**Calculated maximum zone-centre phonon frequency without LO shift, elastic constant C12 and elastic constant C11 for crystals that contain sulfur**

The table lists the maximum zone-centre phonon frequency without LO shift, elastic constant C12 and elastic constant C11 of 8 crystals that contain sulfur, all calculated with Stillinger-Weber in LAMMPS.

| crystal | max. phonon at Γ, no LO shift (cm⁻¹) | C12 (GPa) | C11 (GPa) |
|---|---|---|---|
| Zn5Hg3SeS7 (P3m1) | 454.1 | 64.39 | 126.17 |
| Zn6Cd2Se3S5 (P3m1) | 453.7 | 55.35 | 124.73 |
| Zn2Cd3SeS4 (R3m) | 442.9 | 46.18 | 126.64 |
| Cd3Hg5S8 (P3m1) | 374.8 | 46.13 | 107.90 |
| Cd3Se2S (I-4m2) | 367.0 | 26.44 | 104.14 |
| CdHg4S5 (I-4m2) | 365.3 | 40.93 | 106.43 |
| HgS (P6_3mc) | 349.1 | 54.04 | 102.75 |
| Hg8SeS7 (P3m1) | 347.4 | 52.13 | 99.29 |

Crystals with a higher maximum zone-centre phonon frequency without LO shift mostly have a higher elastic constant C11 as well. Compare Zn5Hg3SeS7 and Zn2Cd3SeS4: the maximum zone-centre phonon frequency without LO shift is 454.1 cm⁻¹ for Zn5Hg3SeS7 and 442.9 cm⁻¹ for Zn2Cd3SeS4, while the elastic constant C11 is 126.17 GPa and 126.64 GPa. Against the tendency, the elastic constant C11 of Zn5Hg3SeS7 is lower. Zn5Hg3SeS7 reaches the highest maximum zone-centre phonon frequency without LO shift in the table (454.1 cm⁻¹), while Hg8SeS7 has the lowest (347.4 cm⁻¹). Averaged over the 3 crystals that contain zinc, the maximum zone-centre phonon frequency without LO shift is 450.2 cm⁻¹. The remaining crystals average 360.7 cm⁻¹.